For 13 crystals of space group I-4m2, the table gives the density, mean nearest-neighbour distance and band gap. These are calculated values, obtained with r2SCAN in VASP. The mean atomic mass column is read off the formula of each crystal and was not calculated.

```
crystal,density (g/cm³),mean nearest-neighbour distance (Å),band gap (eV),mean atomic mass (u)
Al3As2P,3.287,2.42,1.798,43.6
Al3Sb2As,4.062,2.58,1.305,66.6
AlGa2SbAs2,4.896,2.50,0.689,73.0
Ga3As2P,4.934,2.41,1.357,65.0
In3As2P,5.278,2.61,0.371,87.5
In5Sb2As3,5.564,2.71,0.000,104.2
Zn4CuO5,5.715,1.97,0.000,40.5
GeSb2Te4,6.167,3.01,0.000,118.1
Cd3Hg2Te4Se,6.479,2.79,0.308,132.8
SnBiSbTe4,6.538,3.11,0.000,137.1
Ge3SnPb2,6.706,2.71,0.000,125.2
TaVBi2O8,7.134,1.89,3.048,64.8
Hg5TeSe4,7.793,2.70,0.000,144.6
```

The series Al3As2P 1.798 eV, Ga3As2P 1.357 eV, In3As2P 0.371 eV differs in one element only, taken from successive rows of one group. The band gap falls at every step. If we compare two crystals, the one with the larger band gap will in most cases have the smaller mean nearest-neighbour distance. In3As2P and Zn4CuO5 go against the tendency. Although the band gap of In3As2P is larger (0.371 eV versus 0.000 eV), its mean nearest-neighbour distance is larger than that of Zn4CuO5 (2.61 Å versus 1.97 Å). Cd3Hg2Te4Se and Hg5TeSe4 also go against the tendency. Although Cd3Hg2Te4Se has the larger band gap (0.308 eV compared with 0.000 eV), its mean nearest-neighbour distance (2.79 Å) is larger than that of Hg5TeSe4 (2.70 Å). Averaged over the 4 crystals that contain tellurium, the band gap is 0.077 eV, compared with 0.952 eV for the remaining crystals.